Below you will find 11 crystals that contain caesium. Their minimum direct gaps were calculated with PBE0@PBE, and GPAW was the program used. As a preparation step, all crystal structures were relaxed with PBEsol. Keep in mind that the mean atomic mass needs no calculation of this kind, since the formula already fixes it.

```json
[
  {"crystal": "CsAu (CsCl type)", "mean atomic mass (u)": 164.9, "minimum direct gap (eV)": 2.19},
  {"crystal": "CsPbBr3 (cubic perovskite)", "mean atomic mass (u)": 116.0, "minimum direct gap (eV)": 2.88},
  {"crystal": "CsLaAsCl (R3m)", "mean atomic mass (u)": 95.5, "minimum direct gap (eV)": 3.04},
  {"crystal": "CsLuS2 (R-3m)", "mean atomic mass (u)": 93.0, "minimum direct gap (eV)": 4.47},
  {"crystal": "Cs2AgSbF6 (Fm-3m)", "mean atomic mass (u)": 60.9, "minimum direct gap (eV)": 5.40},
  {"crystal": "Cs4ZnCl6 (Im-3m)", "mean atomic mass (u)": 73.6, "minimum direct gap (eV)": 6.13},
  {"crystal": "Cs2HgF4 (I4/mmm)", "mean atomic mass (u)": 77.5, "minimum direct gap (eV)": 6.17},
  {"crystal": "Cs2NaAlCl6 (Fm-3m)", "mean atomic mass (u)": 52.8, "minimum direct gap (eV)": 6.34},
  {"crystal": "CsSO2F (Pnma)", "mean atomic mass (u)": 43.2, "minimum direct gap (eV)": 7.10},
  {"crystal": "CsF (rock salt)", "mean atomic mass (u)": 76.0, "minimum direct gap (eV)": 8.48},
  {"crystal": "CsLuF4 (R-3m)", "mean atomic mass (u)": 64.0, "minimum direct gap (eV)": 10.34}
]
```

Looking down the column, CsLuF4 has the largest minimum direct gap in the table (10.34 eV), while CsAu has the smallest (2.19 eV). One trend stands out: when the mean atomic mass is higher, the minimum direct gap is in most cases smaller.

Exceptions do occur, such as CsF compared with Cs2AgSbF6. With 76.0 u against 60.9 u, CsF has the higher mean atomic mass, but its minimum direct gap (8.48 eV) is larger than that of Cs2AgSbF6 (5.40 eV). On average, the minimum direct gap is 7.50 eV for the 5 crystals that contain fluorine and 4.17 eV for the remaining ones.